# The shear modulus, formation energy and transverse speed of sound of crystals that contain silicon

The table collects calculated shear modulus, formation energy and transverse speed of sound for 13 crystals that contain silicon. The method was PET-MAD-S 1.6, and the program UPET.

| crystal | structure | shear modulus (GPa) | formation energy (eV/atom) | transverse speed of sound (km/s) |
|---|---|---|---|---|
| Si5SnN8 | Pm | 95.1 | −0.961 | 4.9 |
| Si4GeC | Imm2 | 66.9 | 0.245 | 4.5 |
| ZnSiN2 | R-3m | 116.2 | −0.503 | 4.4 |
| Ta2Mo2Si7Ge | P4mm | 156.7 | −0.378 | 4.4 |
| ZrTi2TaSi8 | Amm2 | 94.9 | −0.521 | 4.1 |
| Zr5SiN8 | R-3m | 85.0 | −1.541 | 3.9 |
| HfTi2TaSi8 | Pm | 97.2 | −0.496 | 3.9 |
| Si9Ge5 | R3m | 50.3 | 0.005 | 3.8 |
| VWSiC | Pmm2 | 110.9 | −0.108 | 3.5 |
| HfSiC2 | Pm | 92.7 | −0.294 | 3.5 |
| ZrHfSi2 | Pmn2_1 | 89.8 | −0.926 | 3.4 |
| TaSi2Ge2PbC2 | P2 | 38.5 | 0.457 | 2.3 |
| Ca2Au3PdSi4 | C222 | 38.8 | −0.585 | 2.2 |

The shear modulus and the formation energy of these crystals do not appear to be related in any clear way. Compare TaSi2Ge2PbC2 and Ca2Au3PdSi4. Their shear modulus is almost equal, at 38.5 GPa and 38.8 GPa, whereas the formation energy is 0.457 eV/atom for the one and −0.585 eV/atom for the other.